**Calculated values: defect formation energy and density of states near the Fermi level of point defects in crystals that contain sulfur**

The table lists defect formation energy and density of states near the Fermi level for 8 point defects in crystals that contain sulfur. All values were calculated with PBE in VASP.

\begin{tabular}{lrrrr}
\hline
crystal & crystal structure & defect & defect formation energy (eV) & DOS within 0.4 eV of the Fermi level (states/eV per atom) \\
\hline
LaMo6S8 & R-3 & La-on-Mo antisite, cell of 30 atoms & 0.223 & 0.3 \\
WSn3S8 & R-3m & S interstitial, cell of 25 atoms & 0.599 & 0.3 \\
TiSnSeS3 & Ima2 & Sn-on-Se antisite, cell of 24 atoms & 0.287 & 0.3 \\
Ti2SeS & Imm2 & H interstitial, cell of 33 atoms & -0.095 & 0.4 \\
NbWS4 & – & W-on-Nb antisite, sheet, cell of 36 atoms & 0.674 & 0.4 \\
CuS2 & Pa-3 & S vacancy, cell of 23 atoms & 0.913 & 0.5 \\
CoNi2S4 & spinel & Ni vacancy, cell of 27 atoms & 2.127 & 0.6 \\
TiCrS4 & Cmmm & Ti vacancy, cell of 23 atoms & 6.249 & 0.6 \\
\hline
\end{tabular}

The defect formation energy ranges from -0.095 eV for the H interstitial in Ti2SeS to 6.249 eV for the Ti vacancy in TiCrS4. A higher density of states near the Fermi level goes with a higher defect formation energy in most cases here. This does not hold for the H interstitial in Ti2SeS and the S interstitial in WSn3S8. The H interstitial in Ti2SeS has the higher density of states near the Fermi level of the two, 0.4 states/eV per atom against 0.3 states/eV per atom. Its defect formation energy of -0.095 eV is lower than the 0.599 eV of the S interstitial in WSn3S8.

Defect energies are for neutral defects. Atoms are taken from or given to the pure elements.